# Calculated birefringence and mean nearest-neighbour distance for a set of crystals of space group R-3m

Below are 13 crystals of space group R-3m with their birefringence and mean nearest-neighbour distance. The values were calculated with PBEsol, using Quantum ESPRESSO 7.5.

```
crystal  birefringence, extraordinary less ordinary index  mean nearest-neighbour distance (Å)
MgZnS2                                              0.534                               2.2322
Si5GeN8                                             0.026                               1.8172
NaYS2                                              -0.309                               2.7657
NaBrF2                                              0.257                               2.0286
BaCaF4                                              0.010                               2.4073
LiN3                                                0.563                               1.4425
NaN3                                                0.430                               1.5133
CsKCl2                                              0.006                               3.2238
RbScO2                                             -0.133                               2.3152
KN3                                                 0.386                               1.5946
B6P                                                 0.002                               1.7618
Al4InN5                                             0.053                               2.0679
SrCaF4                                              0.000                               2.3747
```

Of the crystals in the table, LiN3 has the highest birefringence, 0.563, and NaYS2 the lowest birefringence, -0.309. Crystals with a larger mean nearest-neighbour distance mostly have a lower birefringence, though not without exceptions. An exception is MgZnS2: its mean nearest-neighbour distance is larger than that of B6P (2.2322 Å against 1.7618 Å), yet its birefringence is higher (0.534 against 0.002). With one element replaced by the next down its group, the birefringence falls throughout: LiN3 0.563, NaN3 0.430, KN3 0.386. Of the crystals, 5 contain nitrogen. Their mean birefringence is 0.292, that of the others 0.046.